Listed are 10 crystals that contain oxygen with their band gap and effective electron mass, as calculated with PW91 in FLEUR. All structures had been relaxed with PBEsol before these calculations.

| crystal | structure | band gap (eV) | electron mass (mₑ) |
|---|---|---|---|
| LaScAl2O6 | R32 | 3.8 | 2.088 |
| NbAlO4 | P2/c | 3.3 | 1.386 |
| LuTa2AlO8 | Immm | 2.6 | 0.985 |
| Sr2ZrSnO6 | I4/m | 4.2 | 0.517 |
| Ca2ZrHfO6 | P4/mmm | 3.5 | 0.516 |
| LuYAl2O6 | Fm-3m | 3.0 | 0.452 |
| LuScGa2O6 | P-3m1 | 2.7 | 0.353 |
| Sr2ZrSnO6 | P4/mmm | 2.8 | 0.328 |
| K2NbBiO6 | Fm-3m | 0.5 | 0.251 |
| Sr2GaSbO6 | Fm-3m | 1.1 | 0.199 |

The largest effective electron mass is found for LaScAl2O6 and the smallest effective electron mass for Sr2GaSbO6, at 2.088 mₑ and 0.199 mₑ. Where the effective electron mass is larger, the band gap is mostly larger as well. One exception is LuTa2AlO8 compared with LuYAl2O6: its effective electron mass is larger (0.985 mₑ against 0.452 mₑ), but its band gap is smaller (2.6 eV against 3.0 eV).